## Calculated density of states near the Fermi level, c-axis product of resistivity and mean free path and basal-plane Drude plasma energy for crystals of space group P4/nmm

Here we compare 13 crystals of space group P4/nmm. We calculate their density of states near the Fermi level, c-axis product of resistivity and mean free path and basal-plane Drude plasma energy with PBEsol, using the unnamed plane-wave code.

```
crystal  DOS within 0.2 eV of the Fermi level (states/eV per atom)  c-axis product of resistivity and mean free path (×10⁻¹⁶ Ω m²)  basal-plane Drude plasma energy (eV)
AlCu2                                                         0.37                                                            8.24                                  9.70
AlAg                                                          0.39                                                           11.63                                  8.89
TiAl                                                          0.94                                                           11.64                                  4.52
ZrIn                                                          1.25                                                           11.85                                  5.06
TiNi                                                          1.19                                                           13.77                                  4.22
NbAlC                                                         0.44                                                           15.67                                  6.36
TiPdSi                                                        0.73                                                           22.00                                  5.85
TiTaSi                                                        0.58                                                           22.32                                  4.69
AlAgSi                                                        0.28                                                           24.16                                  6.11
Ti2Pd                                                         1.40                                                           25.85                                  4.20
NaAlGa                                                        0.38                                                           26.79                                  5.75
VPdSi                                                         0.96                                                           30.80                                  4.71
ZrRuN                                                         0.93                                                           34.81                                  5.48
```

The density of states near the Fermi level is highest for Ti2Pd and lowest for AlAgSi: 1.40 states/eV per atom against 0.28 states/eV per atom. Crystals with a higher density of states near the Fermi level mostly have a lower basal-plane Drude plasma energy. Compare ZrIn and TiAl. The density of states near the Fermi level of ZrIn is higher, 1.25 states/eV per atom against 0.94 states/eV per atom, but its basal-plane Drude plasma energy is higher: 5.06 eV against 4.52 eV. If we take the 6 crystals that contain aluminium, their density of states near the Fermi level averages 0.47 states/eV per atom. The rest average 1.01 states/eV per atom.